Calculated values of density of states near the Fermi level, defect formation energy and outward shift of the neighbours follow for 14 point defects in crystals that contain tantalum. Method: r2SCAN. Program: unnamed code.

| crystal | crystal structure | defect | DOS within 0.4 eV of the Fermi level (states/eV per atom) | defect formation energy (eV) | mean outward shift of neighbours (Å) |
|---|---|---|---|---|---|
| Ta8W | I4/mmm | W-on-Ta antisite (14-fold site), cell of 27 atoms | 1.1 | -0.10 | -0.01 |
| Ta2W2CN3 | Cmm2 | W-on-Ta antisite, cell of 32 atoms | 0.3 | 2.00 | -0.01 |
| TaW7N8 | Pm | W vacancy (site 1 of 7), cell of 31 atoms | 0.4 | -2.68 | 0.07 |
| Ta2Mo2AsP3 | Cm | Ta vacancy (site 1 of 2), cell of 23 atoms | 0.4 | 2.72 | -0.09 |
| Zr2TaNb5N5 | Pmm2 | Zr vacancy (5-fold site), cell of 25 atoms | 0.5 | 3.09 | 0.01 |
| TaAlCu | Amm2 | Ta vacancy (next to 5 Al, 7 Cu and 4 Ta), cell of 35 atoms | 0.5 | 3.13 | 0.00 |
| ZrTaCu | I4mm | Ta-on-Zr antisite, cell of 27 atoms | 0.9 | 0.36 | -0.03 |
| TiTaNb2C4 | P2/m | Ta vacancy, cell of 31 atoms | 0.3 | 5.42 | 0.06 |
| TaNb2SiC4 | P3m1 | Ta vacancy, cell of 31 atoms | 0.4 | 4.02 | 0.09 |
| TaWMoS6 | – | S vacancy (next to 1 Mo and 2 Ta), sheet, cell of 26 atoms | 0.4 | 3.28 | -0.02 |
| TaSi2C3 | P3m1 | Ta-on-Si antisite (site 4 of 4), cell of 48 atoms | 0.2 | 0.54 | 0.11 |
| TaNb3VN5 | P3m1 | N vacancy (site 4 of 5), cell of 39 atoms | 0.2 | 4.82 | 0.01 |
| TiTaCN | R3m | Ta vacancy, cell of 27 atoms | 0.3 | 2.62 | 0.06 |
| TaSi4C5 | P3m1 | C vacancy (site 1 of 5), cell of 39 atoms | 0.2 | 0.85 | -0.16 |

The Ta vacancy in TiTaNb2C4 has the highest defect formation energy in the table, at 5.42 eV, and the W vacancy in TaW7N8 the lowest, at -2.68 eV. There is no clear relation between the defect formation energy and the density of states near the Fermi level in this table. Mean defect formation energy: 4.34 eV for the 4 crystals that contain niobium, 1.27 eV for the rest.

All defects are taken as neutral, with energies referred to the pure elements as the source and sink of atoms.